### Band gap and effective electron mass of crystals of space group I4_1/a

For 10 crystals of space group I4_1/a, the band gap and effective electron mass were calculated with r2SCAN. The calculations were run in the unnamed plane-wave code, and the results are collected in the table. The mean atomic mass column is obtained from the formula alone, not from the calculations.

```
crystal  band gap (eV)  electron mass (mₑ)  mean atomic mass (u)
Li4HN             2.47                0.51                     7
AgTcO4            1.73                1.16                    45
ZnMoO4            2.09                1.07                    38
LuBiO4            1.15                0.30                    75
SrWS4             1.44                0.91                    67
LuSbO4            3.05                0.37                    60
ScNbO4            3.84                1.84                    34
LuNbS4            0.90                0.86                    66
CaWS4             1.14                0.87                    59
LaNbSe4           1.07                1.49                    91
```

A tendency can be seen for the band gap to be smaller in crystals whose mean atomic mass is higher. LuBiO4 and LuNbS4 go against this. Although the mean atomic mass of LuBiO4 (75 u) is higher than that of LuNbS4 (66 u), a larger band gap is obtained for LuBiO4: 1.15 eV against 0.90 eV. For LuSbO4 and CaWS4, almost equal values of mean atomic mass are found, 60 u and 59 u, while the band gap differs clearly: 3.05 eV against 1.14 eV.